## Crystals of two elements: calculated longitudinal speed of sound, Debye temperature, mean nearest-neighbour distance and bulk modulus

Listed below are longitudinal speed of sound, Debye temperature, mean nearest-neighbour distance and bulk modulus for 9 crystals of two elements. None of the values is measured, since all come from SevenNet-l3i5 calculations in SevenNet.

| crystal | structure | longitudinal speed of sound (km/s) | elastic Debye temperature (K) | mean nearest-neighbour distance (Å) | bulk modulus (GPa) |
|---|---|---|---|---|---|
| Si5Sn | Cmc2_1 | 5.74 | 347 | 2.403 | 61.8 |
| CoAs | NiAs type | 5.46 | 373 | 2.410 | 163.4 |
| GaNi3 | Cu3Au type | 5.58 | 408 | 2.529 | 187.6 |
| Ge7Pb | Pmm2 | 3.73 | 210 | 2.531 | 53.4 |
| PtS | rock salt | 3.62 | 146 | 2.549 | 131.4 |
| MnCu3 | Cu3Au type | 4.75 | 320 | 2.610 | 130.0 |
| NiPd | Imma | 4.97 | 350 | 2.634 | 167.7 |
| AgMo3 | Cmmm | 4.84 | 230 | 2.714 | 195.0 |
| Ag3Pt | Cu3Au type | 3.77 | 231 | 2.901 | 124.2 |

At 408 K, the Debye temperature of GaNi3 is the highest in the set. At 146 K, that of PtS is the lowest. The data show a tendency for the Debye temperature and the longitudinal speed of sound to move together. A crystal with a higher Debye temperature mostly has a higher longitudinal speed of sound. CoAs runs against this tendency when compared with Si5Sn. Its Debye temperature is higher, with 373 K as opposed to 347 K. Its longitudinal speed of sound, however, is lower, with 5.46 km/s as opposed to 5.74 km/s. AgMo3 and Ag3Pt have nearly the same Debye temperature, 230 K and 231 K. Their longitudinal speeds of sound differ clearly, at 4.84 km/s and 3.77 km/s.